### Surface energy, work function, mean nearest-neighbour distance and density of states near the Fermi level of films that contain molybdenum

Below are surface energy, work function, mean nearest-neighbour distance and density of states near the Fermi level of 12 films that contain molybdenum. We calculated them with GPAW at the LDA level.

```
crystal,crystal structure,film,surface energy (J/m²),work function (eV),mean nearest-neighbour distance (Å),DOS within 0.2 eV of the Fermi level (states/eV per atom)
MoSiGe(100),Pmn2_1,10.1 Å,2.345,4.834,2.4949,0.25
MoO2(001),P4_2/mnm,4.0 Å,1.918,3.685,1.8979,0.28
MoP(11-20),WC type,4.8 Å,2.705,4.993,2.3800,0.43
TiMoSi4(110),F222,8.0 Å,2.685,4.476,2.4636,0.52
WMoC2S2(010),Cm,3.7 Å,-0.087,5.439,1.8725,0.55
WMoSi4(110),P4/mmm,6.8 Å,2.538,4.488,2.5261,0.62
Nb2W2Mo(100),C2/m,12.9 Å,3.130,3.877,2.6199,0.63
WMo2(010),Cmmm,19.8 Å,3.437,4.934,2.6628,0.67
NbMoAs2(100),Imm2,8.3 Å,2.326,4.614,2.5103,0.84
MoSi2(001),I4/mmm,3.9 Å,2.618,4.516,2.4628,1.12
TiMo(110),C2/m,6.9 Å,2.774,3.965,2.5108,1.20
WMo(100),Cmmm,7.8 Å,4.153,4.355,2.6202,1.26
```

Of all entries, WMo2(010) has the largest mean nearest-neighbour distance, 2.6628 Å. WMoC2S2(010) has the smallest one, 1.8725 Å. Where the surface energy is higher, the mean nearest-neighbour distance is usually larger too. The tendency does not hold for MoP(11-20) compared with NbMoAs2(100). MoP(11-20) has the higher surface energy, 2.705 J/m² against 2.326 J/m². Its mean nearest-neighbour distance of 2.3800 Å is still smaller than the 2.5103 Å of NbMoAs2(100).